**Computed density, volume per atom and band gap of selected crystals of three elements**

This table gives calculated values of the density, volume per atom and band gap for 7 crystals of three elements. All calculations were carried out with r2SCAN+D3(BJ)-ATM in the unnamed plane-wave code.

```
crystal   structure  density (g/cm³)  volume per atom (Å³)  band gap (eV)
ReW3S8         Pmm2              7.6                 18.14            0.0
Ga3Bi2P        Imm2              6.7                 27.16            0.0
Hg4TeSe3      P-43m              7.9                 30.60            0.0
Ga3Sb2P        Imm2              5.3                 25.36            0.6
Hf3Ge3N8       Imm2              8.6                 11.90            1.3
Li5NCl2        R-3m              1.9                 13.21            2.5
NbAlO4         Pbcn              5.1                  9.99            3.2
```

If the crystals are compared in pairs, the one with the larger volume per atom usually has the smaller band gap. Compare Ga3Sb2P with ReW3S8: Ga3Sb2P has the larger volume per atom (25.36 Å³ against 18.14 Å³) but the larger band gap (0.6 eV against 0.0 eV).